### Computed Poisson's ratio and density of crystals that contain lutetium

Here are 9 crystals that contain lutetium with their Poisson's ratio and density, calculated with PET-OMat-S using UPET.

```json
[
  {"crystal": "CaLuScTe2Se2 (P2/m)", "Poisson's ratio": 0.2342, "density (g/cm³)": 5.37},
  {"crystal": "Lu3Sc5Se (P-62m)", "Poisson's ratio": 0.2584, "density (g/cm³)": 6.16},
  {"crystal": "Lu3AsSe3 (R3m)", "Poisson's ratio": 0.2747, "density (g/cm³)": 8.24},
  {"crystal": "LuY2Cd3 (P-3m1)", "Poisson's ratio": 0.2919, "density (g/cm³)": 7.39},
  {"crystal": "LuInCo2 (Pmma)", "Poisson's ratio": 0.2947, "density (g/cm³)": 9.81},
  {"crystal": "Lu2FeCoC2 (Pmmm)", "Poisson's ratio": 0.3024, "density (g/cm³)": 9.43},
  {"crystal": "Lu2WMoO8 (Immm)", "Poisson's ratio": 0.3108, "density (g/cm³)": 8.07},
  {"crystal": "LaLu3S4 (Pm-3m)", "Poisson's ratio": 0.3435, "density (g/cm³)": 7.81},
  {"crystal": "Cs2LuAuI6 (P4/mmm)", "Poisson's ratio": 0.3548, "density (g/cm³)": 4.96}
]
```

Looking at density, LuInCo2 comes out highest at 9.81 g/cm³ and Cs2LuAuI6 lowest at 4.96 g/cm³. I can't see any clear relation between the density and the Poisson's ratio in this table.